## Point defects in crystals that contain cadmium and their distance to the site's neighbours and change in volume per atom

For each of 12 point defects in crystals that contain cadmium, the distance to the site's neighbours and change in volume per atom were calculated using PBEsol as implemented in VASP 6.6.1, and the results are collected in the following table.

```
crystal     crystal structure                      defect  mean distance to neighbours (Å)  change in volume (%)
CdHg4S5                  Imm2                      20% As                            2.584                  1.47
CdSe                 wurtzite  Bi-doped, cell of 36 atoms                            2.812                  1.47
Cd2HgS3                  P3m1                    12.5% In                            2.521                  1.38
Al2CdS4                spinel  Cl-doped, cell of 28 atoms                            2.709                  1.03
Mg4ZnCdO6               P-3m1  Al-doped, cell of 48 atoms                            1.987                  0.36
CdPbS2                   R-3m  Sb-doped, cell of 28 atoms                            2.799                 -0.56
CdSb                     Pbca                    12.5% Al                            2.844                 -0.68
LiLaCdP2                 Pmmm                    16.7% Ga                            2.703                 -0.75
Cd4Se3S                   R3m                    6.25% Au                            2.537                 -0.81
Zn3CdTe2S2               Cmm2                      25% As                            2.445                 -3.55
LiCdSn               P6_3/mmc                      25% Zn                            2.731                 -3.79
Cd4Te3Se                  R3m                       25% V                            2.675                 -4.06
```

Within this set, the change in volume per atom shows no systematic dependence on the distance to the site's neighbours. CdSb with 12.5% Al shows the largest distance to the site's neighbours of all entries, 2.844 Å. At the other end of the range lies Al-doped Mg4ZnCdO6, with 1.987 Å.